# Computed longitudinal speed of sound, maximum zone-centre phonon frequency without LO shift and mean nearest-neighbour distance of crystals of four elements

The table lists longitudinal speed of sound, maximum zone-centre phonon frequency without LO shift and mean nearest-neighbour distance for 15 crystals of four elements. I calculated every value with SevenNet-0, running SevenNet 0.13.0.

```
crystal	structure	longitudinal speed of sound (km/s)	max. phonon at Γ, no LO shift (cm⁻¹)	mean nearest-neighbour distance (Å)
Zn2GeSnAs4	I-4	3.73	215.33	2.51
Fe2CoNi2Pt3	Cmmm	4.12	225.61	2.58
MnCoNiPt	Pmm2	4.31	239.24	2.43
AlIn3Tl2Sb6	C222	2.99	255.18	2.82
Ca2LaSiP	P4mm	4.02	300.45	2.89
VNiMo2Si2	Pmma	6.15	457.20	2.46
HfTiCO	P4/mmm	6.22	490.21	2.21
GeSnCO	R3m	4.68	547.60	2.10
NbCrMoN3	Imm2	6.56	549.47	2.08
Ti3Ta3Si2C4	P3m1	6.05	643.12	2.24
KLaTi2O6	Pmm2	6.40	686.33	2.07
Lu2NbVO8	I-4	5.14	778.94	1.90
Na2NbSbO6	R-3	6.85	818.70	2.08
Si2GeSnO8	C2/m	8.74	846.66	1.84
RbAuC2N2	R-3	1.91	2146.77	1.63
```

- Where the mean nearest-neighbour distance is larger, the maximum zone-centre phonon frequency without LO shift tends to be lower.
- Ca2LaSiP and Zn2GeSnAs4 go the other way. The mean nearest-neighbour distance is 2.89 Å for Ca2LaSiP and 2.51 Å for Zn2GeSnAs4, so larger for Ca2LaSiP, but the maximum zone-centre phonon frequency without LO shift of Ca2LaSiP is higher, 300.45 cm⁻¹ against 215.33 cm⁻¹.
- On average, the maximum zone-centre phonon frequency without LO shift is 956.92 cm⁻¹ for the 4 crystals that contain carbon and 488.46 cm⁻¹ for the others.